Calculated density and band gap of crystals with the zinc-blende structure

The table below gives density and band gap for 8 crystals with the zinc-blende structure, calculated with PBE+D3(BJ) using the unnamed code. The column with the mean atomic mass was not calculated. It is simply worked out from the chemical formula.

| crystal | mean atomic mass (u) | density (g/cm³) | band gap (eV) |
|---|---|---|---|
| BN | 12 | 3.52 | 4.47 |
| AlN | 20 | 3.26 | 3.32 |
| ZnS | 49 | 4.17 | 2.18 |
| BeTe | 68 | 5.22 | 1.92 |
| GaN | 42 | 6.04 | 1.67 |
| CdS | 72 | 4.79 | 1.12 |
| CdTe | 120 | 5.76 | 0.72 |
| CdSe | 96 | 5.57 | 0.58 |

Of the crystals listed, BN has the largest band gap (4.47 eV) and CdSe the smallest (0.58 eV). As a rule, the band gap is smaller where the mean atomic mass is higher. This is a tendency, not a strict law. ZnS and GaN are an example where the tendency fails: the mean atomic mass of ZnS is higher (49 u against 42 u), and still its band gap, 2.18 eV, is larger than the 1.67 eV found for GaN. Take the series BN 4.47 eV, AlN 3.32 eV, GaN 1.67 eV. One element is replaced by the next one down its group each time, and each step lowers the band gap. On average, the band gap is 0.81 eV for the 3 crystals that contain cadmium, and 2.71 eV for the rest.

Keep in mind that PBE+D3(BJ) usually gives band gaps below the measured ones.